Comparison of effective electron mass and band gap across crystals that contain lithium

This page collects the effective electron mass and band gap of 12 crystals that contain lithium, as calculated with GLLB-SC in GPAW 26.7.0. For the structures, we used geometries relaxed with r2SCAN. Unlike the other columns, the mean atomic mass comes straight from the formula rather than from the calculations.

| crystal | structure | electron mass (mₑ) | mean atomic mass (u) | band gap (eV) |
|---|---|---|---|---|
| LiF | rock salt | 0.91 | 13.0 | 15.2 |
| LiCl | rock salt | 0.49 | 21.2 | 10.5 |
| LiBO2 | P2_1/c | 0.66 | 12.4 | 9.8 |
| Cs2LiYCl6 | Fm-3m | 1.29 | 57.4 | 8.5 |
| LiCNO | R3m | 0.70 | 12.2 | 8.1 |
| NaLiNb2O6 | R3 | 1.59 | 31.2 | 5.7 |
| Li2W2O7 | P-1 | 3.94 | 44.9 | 5.7 |
| Li5PS4Cl2 | Amm2 | 1.21 | 22.1 | 4.7 |
| LiGaTe2 | I-42d | 0.54 | 83.0 | 2.8 |
| Li2AsPS6 | Cm | 2.67 | 31.2 | 2.8 |
| Li3Sb | Fm-3m | 0.36 | 35.6 | 1.7 |
| Li3Sb | P6_3/mmc | 0.31 | 35.6 | 1.4 |

The effective electron mass ranges from 0.31 mₑ for Li3Sb (P6_3/mmc) up to 3.94 mₑ for Li2W2O7. We see no consistent pattern between the band gap and the effective electron mass among these entries.